Table of maximum atomic spin moment and gap between filled and empty levels for point defects in crystals that contain bromine

The table below lists the maximum atomic spin moment and gap between filled and empty levels of 14 point defects in crystals that contain bromine, as calculated with HSE06 in VASP 6.6.1. Before these calculations, the structures had been relaxed using PBE.

| crystal | crystal structure | defect | max. spin moment of an atom (μB) | gap between filled and empty levels (eV) |
|---|---|---|---|---|
| Pb2BrClF2 | P4mm | S-doped, cell of 24 atoms | 0.529 | 1.86 |
| KBr | R-3m | Se-doped, −2.4% biaxial strain in the (111) plane, cell of 32 atoms | 0.516 | 1.61 |
| Li4Br3Cl | I-4 | far pair of S dopants, cell of 32 atoms | 0.513 | 1.39 |
| Na4BrCl3 | Immm | 8.33% Se, −0.75% biaxial strain in the (100) plane | 0.509 | 1.26 |
| CsBr | I4/mmm | S-doped, −1.5% biaxial strain in the (001) plane, cell of 32 atoms | 0.508 | 1.91 |
| K2PtBr4 | P4/mmm | 12.5% Se, +2.4% biaxial strain in the (001) plane | 0.411 | 1.35 |
| Cs2SnI3Br3 | Fmm2 | 16.7% S | 0.378 | 1.40 |
| CsTlBrCl | P4mm | Cd-doped, cell of 32 atoms | 0.348 | 1.07 |
| CsPb2Br5 | I4/mcm | Ba-doped, cell of 32 atoms | 0.314 | 0.00 |
| Cs6ZnCdBr10 | I-42m | Cs interstitial, cell of 37 atoms | 0.269 | 1.10 |
| CaPdBr6 | R-3 | Ag-doped, cell of 32 atoms | 0.175 | 0.26 |
| Cs2Na2PBr | P4mm | 25% Pb | 0.126 | 0.69 |
| Cs2Rb2BrCl3 | Pmm2 | Rb interstitial, +0.8% biaxial strain in the (100) plane, cell of 33 atoms | 0.025 | 0.00 |
| LiBr | rock salt | Br vacancy, cell of 53 atoms | 0.007 | 1.05 |

The gap between filled and empty levels and the maximum atomic spin moment generally rose together: a larger gap between filled and empty levels mostly went with a larger maximum atomic spin moment. One exception was the Br vacancy in LiBr, whose gap between filled and empty levels of 1.05 eV was larger than the 0.00 eV of Ba-doped CsPb2Br5, while its maximum atomic spin moment, 0.007 μB, was smaller than that of Ba-doped CsPb2Br5, 0.314 μB.

The maximum atomic spin moment of Cd-doped CsTlBrCl was 0.348 μB and that of the Br vacancy in LiBr was 0.007 μB, a clear difference, while their gap between filled and empty levels was nearly equal at 1.07 eV and 1.05 eV. The largest maximum atomic spin moment in the table was that of S-doped Pb2BrClF2 (0.529 μB), and the smallest was that of the Br vacancy in LiBr (0.007 μB).